### Calculated band gap and volume per atom of crystals that contain lutetium

For 10 crystals that contain lutetium we calculated the band gap and volume per atom with WC, using GPAW. The results are collected in the table below. Unlike the other columns, the mean atomic mass is obtained from the formula rather than from the calculations.

| crystal | structure | band gap (eV) | mean atomic mass (u) | volume per atom (Å³) |
|---|---|---|---|---|
| LuBi | rock salt | 0.00 | 192 | 28.9 |
| LuMg | CsCl type | 0.00 | 100 | 24.8 |
| Lu2Pd2Pb | P4/mbm | 0.00 | 154 | 20.9 |
| LuAuSn | half-Heusler | 0.00 | 164 | 23.6 |
| LuAu | CsCl type | 0.00 | 186 | 21.1 |
| LaLuO3 | P-6m2 | 1.82 | 72 | 19.7 |
| Lu2SeO2 | P-3m1 | 1.96 | 92 | 16.0 |
| LuTaO4 | P-4m2 | 2.04 | 70 | 11.1 |
| LuTaO4 | Cmmm | 2.67 | 70 | 12.8 |
| LaLuO3 | P3m1 | 4.03 | 72 | 14.3 |

The band gap broadly decreases as the volume per atom increases across the table. The comparison of LaLuO3 (P3m1) with LuTaO4 (P-4m2) runs counter to this trend. Although LaLuO3 (P3m1) has the larger volume per atom of the two (14.3 Å³ against 11.1 Å³), its band gap is larger (4.03 eV against 2.04 eV). The mean band gap is 2.50 eV for the 5 crystals that contain oxygen and 0.00 eV for those that do not.